The change in volume per atom and distance to the site's neighbours of point defects in crystals that contain tin

The table lists the change in volume per atom and distance to the site's neighbours of 15 point defects in crystals that contain tin. The values were calculated with SevenNet-0 in SevenNet.

```
crystal     crystal structure                      defect  change in volume (%)  mean distance to neighbours (Å)
SiSn                     P3m1  Bi-doped, cell of 24 atoms                   1.3                            2.709
GeSn2Te2Se               P3m1  Ga-doped, cell of 24 atoms                  -0.7                            3.195
Si7SnC8                   R3m                     4.76% P                   0.0                            1.877
CuAg2Sn                Pmn2_1  In-doped, cell of 32 atoms                  -0.2                            2.918
Si3Ge2SnC2               P3m1  Bi-doped, cell of 32 atoms                   3.8                            2.498
ZnSnSb2                 I-42d                      10% Ag                   0.5                            2.760
Si3SnC4                 P-43m   P-doped, cell of 32 atoms                  -0.6                            1.869
Si5SnC6                  P3m1   N-doped, cell of 48 atoms                  -0.7                            2.047
In2SnTe                 I-42d  Bi-doped, cell of 32 atoms                   0.8                            2.952
Si2Sn                      Cm                     8.33% C                  -5.0                            2.089
Si2SnC3                  P3m1  Al-doped, cell of 24 atoms                  -2.8                            2.003
SiSnC2                   P3m1                      25% Ga                   2.9                            2.079
Ge3Sn3N8                  P-6   O-doped, cell of 28 atoms                   1.0                            2.046
Si3Ge4Sn                 P3m1  Al-doped, cell of 32 atoms                   0.8                            2.485
Ni2CuAuSn4               P2/m  Ga-doped, cell of 32 atoms                   2.2                            2.777
```

The change in volume per atom of Bi-doped Si3Ge2SnC2 is 3.8 %. This is the largest value in the table. The change in volume per atom of Si2Sn with 8.33% C is the smallest, at -5.0 %. The distance to the site's neighbours does not follow the change in volume per atom in any clear way here.